## Calculated densities of states near the Fermi level of crystals that contain platinum

For this screening we calculated the densities of states near the Fermi level of 15 crystals that contain platinum using WC as implemented in FLEUR, and the results are collected in the table. The crystal structures were relaxed beforehand with PBEsol. Unlike the other columns, the mean atomic mass is taken straight from the formula.

```json
[
  {"crystal": "Ti3Al4Pt (Pm)", "mean atomic mass (u)": 56, "DOS within 0.2 eV of the Fermi level (states/eV per atom)": 0.67},
  {"crystal": "PtSi4 (Ccce)", "mean atomic mass (u)": 61, "DOS within 0.2 eV of the Fermi level (states/eV per atom)": 0.11},
  {"crystal": "Ni5PtSi3 (Amm2)", "mean atomic mass (u)": 64, "DOS within 0.2 eV of the Fermi level (states/eV per atom)": 0.26},
  {"crystal": "Al3CuPt (P3m1)", "mean atomic mass (u)": 68, "DOS within 0.2 eV of the Fermi level (states/eV per atom)": 0.20},
  {"crystal": "Mn2Ni5Pt (Pmmm)", "mean atomic mass (u)": 75, "DOS within 0.2 eV of the Fermi level (states/eV per atom)": 1.11},
  {"crystal": "MnCo3Ni3Pt (P-4m2)", "mean atomic mass (u)": 75, "DOS within 0.2 eV of the Fermi level (states/eV per atom)": 1.50},
  {"crystal": "CoNi6Pt (P4/mmm)", "mean atomic mass (u)": 76, "DOS within 0.2 eV of the Fermi level (states/eV per atom)": 1.44},
  {"crystal": "Al2CuPt (P3m1)", "mean atomic mass (u)": 78, "DOS within 0.2 eV of the Fermi level (states/eV per atom)": 0.35},
  {"crystal": "VNiPt (Pmmm)", "mean atomic mass (u)": 102, "DOS within 0.2 eV of the Fermi level (states/eV per atom)": 0.80},
  {"crystal": "HfPtRuSi2 (I-4m2)", "mean atomic mass (u)": 106, "DOS within 0.2 eV of the Fermi level (states/eV per atom)": 0.35},
  {"crystal": "PtSi (P2_13)", "mean atomic mass (u)": 112, "DOS within 0.2 eV of the Fermi level (states/eV per atom)": 0.22},
  {"crystal": "PtSi (Pmma)", "mean atomic mass (u)": 112, "DOS within 0.2 eV of the Fermi level (states/eV per atom)": 0.37},
  {"crystal": "Cu3Pt2 (P-3m1)", "mean atomic mass (u)": 116, "DOS within 0.2 eV of the Fermi level (states/eV per atom)": 0.93},
  {"crystal": "PtIrSiGe (Pm)", "mean atomic mass (u)": 122, "DOS within 0.2 eV of the Fermi level (states/eV per atom)": 0.15},
  {"crystal": "BaPtGe (P-6m2)", "mean atomic mass (u)": 135, "DOS within 0.2 eV of the Fermi level (states/eV per atom)": 0.85}
]
```

We see no clear connection between the mean atomic mass and the density of states near the Fermi level across these crystals.